Crystals of two elements and their mean nearest-neighbour distance and formation energy

The following table gathers calculated mean nearest-neighbour distance and formation energy for 8 crystals of two elements. The calculations were performed in UPET 0.3.1 at the PET-OMat-S level.

```
crystal	structure	mean nearest-neighbour distance (Å)	formation energy (eV/atom)
HfTi	C2/m	2.969	0.0371
Ta3Sn	Pm-3n	2.740	-0.0377
NiAg3	P-6m2	2.735	0.1591
Zr2Cu	I4/mcm	2.732	-0.1224
CuW	CsCl type	2.627	0.6150
CuIr	Cmmm	2.601	0.1761
Al2Ir	P4/mmm	2.569	-0.6702
MnP4	I4/mmm	2.202	0.1595
```

At 0.6150 eV/atom, the formation energy of CuW is the highest in the table, whereas that of Al2Ir, at −0.6702 eV/atom, is the lowest. As far as these crystals are concerned, the formation energy and the mean nearest-neighbour distance seem to vary independently.